For each of 9 crystals of two elements, the volume per atom, Poisson's ratio and shear modulus were calculated using PBEsol as implemented in SIESTA, and the results are collected in the following table.

| crystal | structure | volume per atom (Å³) | Poisson's ratio | shear modulus (GPa) |
|---|---|---|---|---|
| InSb | wurtzite | 35.14 | 0.299 | 20.1 |
| HgTe | wurtzite | 34.85 | 0.360 | 14.9 |
| HgTe | P3_121 | 29.78 | 0.289 | 15.5 |
| MgTe | rock salt | 26.37 | 0.220 | 34.3 |
| TaNb | CsCl type | 17.64 | 0.373 | 55.1 |
| SnC | zinc blende | 16.32 | 0.222 | 84.5 |
| YN | rock salt | 14.37 | 0.197 | 129.5 |
| MoO3 | Cmcm | 14.10 | 0.293 | 61.8 |
| GeC | zinc blende | 12.14 | 0.168 | 143.3 |

The values of shear modulus span the interval between 14.9 GPa, for HgTe (wurtzite), and 143.3 GPa, for GeC. On the whole, the volume per atom tends to be smaller where the shear modulus is higher.

InSb and HgTe (wurtzite) provide a counterexample. The shear modulus of InSb is higher (20.1 GPa against 14.9 GPa), but the volume per atom of InSb is larger (35.14 Å³ against 34.85 Å³). Taking the 3 entries that contain tellurium separately, we obtain a mean shear modulus of 21.6 GPa, against 82.4 GPa for the rest of the table.